### Results for crystals of three elements: volume per atom and longitudinal speed of sound

The table below lists the volume per atom and longitudinal speed of sound of 11 crystals of three elements, calculated with PBEsol in VASP 6.6.1.

| crystal | volume per atom (Å³) | longitudinal speed of sound (km/s) |
|---|---|---|
| KTcO4 (I4_1/a) | 16.8 | 3.390 |
| SrHfSe3 (cubic perovskite) | 27.2 | 4.265 |
| CsLi3F4 (Pm-3m) | 16.6 | 4.620 |
| Y2Hf2O7 (C2/m) | 15.9 | 4.982 |
| Zn5SeS4 (Cm) | 19.8 | 5.191 |
| GaIn3N4 (Cm) | 14.4 | 5.785 |
| AlInO3 (P6_3/mmc) | 10.9 | 7.432 |
| TaNbN2 (P-6m2) | 10.4 | 7.574 |
| CuBO2 (I-42d) | 8.0 | 7.711 |
| Sc4InN5 (Immm) | 11.5 | 8.650 |
| YB2C2 (P4/mbm) | 10.0 | 8.999 |

The volume per atom ranges from 8.0 Å³ for CuBO2 to 27.2 Å³ for SrHfSe3. A higher longitudinal speed of sound mostly goes together with a smaller volume per atom in this table. Not every pair follows the trend, however. Zn5SeS4 has a higher longitudinal speed of sound than CsLi3F4, with 5.191 km/s compared with 4.620 km/s, but its volume per atom of 19.8 Å³ is larger than the 16.6 Å³ of CsLi3F4.